### A table of maximum atomic spin moment, band gap on the k-point mesh, formation energy and lattice parameter c for crystals of space group P-31m

This table brings together 10 crystals of space group P-31m and their maximum atomic spin moment, band gap on the k-point mesh, formation energy and lattice parameter c. The numbers come from PBE+U calculations run in VASP 6.6.1. Gaps under 0.1 eV are given as zero.

```json
[
  {"crystal": "Mn2Ag5O6", "max. spin moment of an atom (μB)": 3.88, "gap on the k-point mesh (eV)": 0.00, "formation energy (eV/atom)": -0.992, "c (Å)": 6.236},
  {"crystal": "Cr2Ag5O6", "max. spin moment of an atom (μB)": 2.86, "gap on the k-point mesh (eV)": 0.00, "formation energy (eV/atom)": -1.104, "c (Å)": 6.253},
  {"crystal": "K2Fe4O7", "max. spin moment of an atom (μB)": 4.25, "gap on the k-point mesh (eV)": 2.55, "formation energy (eV/atom)": -1.768, "c (Å)": 6.943},
  {"crystal": "Cs2Mn2In2O7", "max. spin moment of an atom (μB)": 4.09, "gap on the k-point mesh (eV)": 0.00, "formation energy (eV/atom)": -1.787, "c (Å)": 7.422},
  {"crystal": "K2Ni2Ge2O7", "max. spin moment of an atom (μB)": 1.80, "gap on the k-point mesh (eV)": 2.79, "formation energy (eV/atom)": -1.851, "c (Å)": 6.805},
  {"crystal": "Rb2Mn2Ge2O7", "max. spin moment of an atom (μB)": 4.63, "gap on the k-point mesh (eV)": 2.04, "formation energy (eV/atom)": -2.072, "c (Å)": 7.059},
  {"crystal": "Rb2V2In2O7", "max. spin moment of an atom (μB)": 1.89, "gap on the k-point mesh (eV)": 0.94, "formation energy (eV/atom)": -2.101, "c (Å)": 7.359},
  {"crystal": "Cs2Ni2Si2O7", "max. spin moment of an atom (μB)": 1.82, "gap on the k-point mesh (eV)": 3.80, "formation energy (eV/atom)": -2.119, "c (Å)": 6.788},
  {"crystal": "Rb2Fe2Si2O7", "max. spin moment of an atom (μB)": 3.78, "gap on the k-point mesh (eV)": 0.21, "formation energy (eV/atom)": -2.248, "c (Å)": 6.801},
  {"crystal": "K2Fe2Si2O7", "max. spin moment of an atom (μB)": 3.78, "gap on the k-point mesh (eV)": 0.23, "formation energy (eV/atom)": -2.318, "c (Å)": 6.731}
]
```

For these crystals, the lattice parameter c and the maximum atomic spin moment appear to vary independently of each other. K2Ni2Ge2O7 and Rb2Fe2Si2O7 have nearly the same lattice parameter c (6.805 Å and 6.801 Å), but their maximum atomic spin moment differs clearly (1.80 μB against 3.78 μB).